Values of formation energy, mean nearest-neighbour distance and density are given for 10 crystals of four elements. They were obtained from PBE calculations run in VASP. The mean atomic mass is not a calculated result. It follows from the chemical formula. PBE usually gives volumes slightly larger than measured, and so densities slightly too low.

| crystal | structure | formation energy (eV/atom) | mean atomic mass (u) | mean nearest-neighbour distance (Å) | density (g/cm³) |
|---|---|---|---|---|---|
| Zn6TeSe2S3 | P4/mmm | −0.35 | 64.5 | 2.5855 | 5.65 |
| Mn2GaFeC | P4/mmm | −0.14 | 49.5 | 2.0510 | 7.53 |
| Nb3Mo3CN5 | P3m1 | −0.49 | 54.1 | 2.1382 | 8.32 |
| La2GaInO6 | R-3 | −2.57 | 55.8 | 2.1040 | 6.95 |
| V3Co4NiSi4 | Pm | −0.52 | 46.6 | 2.3217 | 6.50 |
| Na2CuSi2O6 | P2_1/c | −2.13 | 23.8 | 1.7794 | 2.93 |
| GeSnPbC | Pmm2 | 0.79 | 102.6 | 2.3888 | 6.98 |
| Sr2Hf2Pb2As | Cc | −0.40 | 145.9 | 2.9099 | 8.37 |
| Al4As2PN | R3m | −0.46 | 37.8 | 2.2384 | 3.24 |
| TiNbV2Si8 | Pmm2 | −0.38 | 38.9 | 2.4921 | 4.64 |

Extremes of density: maximum 8.37 g/cm³ (Sr2Hf2Pb2As), minimum 2.93 g/cm³ (Na2CuSi2O6). Crystals with a higher mean atomic mass tend to have a higher density.

An exception is Zn6TeSe2S3: its mean atomic mass is higher than that of Mn2GaFeC (64.5 u against 49.5 u), yet its density is lower (5.65 g/cm³ against 7.53 g/cm³). The lower density of Zn6TeSe2S3 compared with Mn2GaFeC, in spite of heavier atoms, is due to the room the atoms take up. The volume per atom is 18.961 Å³ in Zn6TeSe2S3 and 10.917 Å³ in Mn2GaFeC.